Table of crystals that contain oxygen with their densities

Here are 16 crystals that contain oxygen with their densities. The values come from PBEsol+D4 calculations run in GPAW. The mean atomic mass column comes straight from the formula, not from the calculations.

```
crystal,structure,density (g/cm³),mean atomic mass (u)
CuO,P4_2/mmc,6.19,39.8
NiO,rock salt,7.07,37.3
BaPbO3,cubic perovskite,8.42,78.5
TiO,WC type,5.66,31.9
BaTaO3,cubic perovskite,9.04,73.3
PbZrO3,Amm2,8.10,69.3
HfPbO3,cubic perovskite,10.36,86.7
SiO2,R32,2.07,20.0
SiO2,P6_422,2.38,20.0
CuO,WC type,7.19,39.8
CuO,Cccm,6.21,39.8
Ti2O,CdI2 type,5.22,37.2
MnO,rock salt,5.64,35.5
ZrO2,fluorite,6.41,41.1
BiO,R3m,9.11,112.5
SrNbO3,cubic perovskite,5.93,45.7
```

At the top end for density is HfPbO3 with 10.36 g/cm³. At the bottom is SiO2 (R32) with 2.07 g/cm³. Going up in mean atomic mass, the density mostly goes up as well: a higher mean atomic mass tends to come with a higher density.

SrNbO3 and NiO go against it. The mean atomic mass of SrNbO3 is higher than that of NiO (45.7 u and 37.3 u), but the density of SrNbO3 is lower: 5.93 g/cm³ compared with 7.07 g/cm³. The explanation for SrNbO3 being less dense than NiO, despite its heavier atoms, is space. Each atom in SrNbO3 takes up 12.8 Å³, compared with 8.8 Å³ in NiO, and density is mean atomic mass over volume per atom. Averaged over the 3 crystals that contain lead, the density is 8.96 g/cm³, compared with 6.01 g/cm³ for the others.